**Calculated density, volume per atom and maximum zone-centre phonon frequency without LO shift of crystals that contain lanthanum**

The 11 crystals that contain lanthanum in the table below were treated with PET-OMat-S in UPET, and their calculated density, volume per atom and maximum zone-centre phonon frequency without LO shift are listed.

| crystal | density (g/cm³) | volume per atom (Å³) | max. phonon at Γ, no LO shift (cm⁻¹) |
|---|---|---|---|
| LaAl3Ni (I4mm) | 4.79 | 19.328 | 305.73 |
| LaAl2FeO6 (Fm-3m) | 5.43 | 10.544 | 791.52 |
| LaF3 (Pnma) | 5.56 | 14.623 | 433.30 |
| La4Se3 (R-3m) | 6.03 | 31.163 | 177.48 |
| La2ScFeO6 (R-3) | 6.18 | 12.758 | 633.38 |
| LaCoCuSi2 (I-4m2) | 6.34 | 16.643 | 332.31 |
| LaScCrGa6 (F-43m) | 6.35 | 19.006 | 261.62 |
| LaCd (CsCl type) | 6.84 | 30.524 | 97.34 |
| LaInCu2 (Heusler) | 7.80 | 20.255 | 144.76 |
| LaBi (rock salt) | 7.81 | 36.966 | 95.74 |
| LaNdBi2 (R-3m) | 8.14 | 35.773 | 127.57 |

Values of the maximum zone-centre phonon frequency without LO shift range from 95.74 cm⁻¹ for LaBi to 791.52 cm⁻¹ for LaAl2FeO6. A larger volume per atom is, on the whole, accompanied by a lower maximum zone-centre phonon frequency without LO shift. The comparison of LaAl3Ni with LaScCrGa6 runs counter to this trend. Although LaAl3Ni has the larger volume per atom of the two (19.328 Å³ against 19.006 Å³), its maximum zone-centre phonon frequency without LO shift is higher (305.73 cm⁻¹ against 261.62 cm⁻¹). Whether all of these crystals can be prepared is not something the present calculations can decide, and several exist only on paper.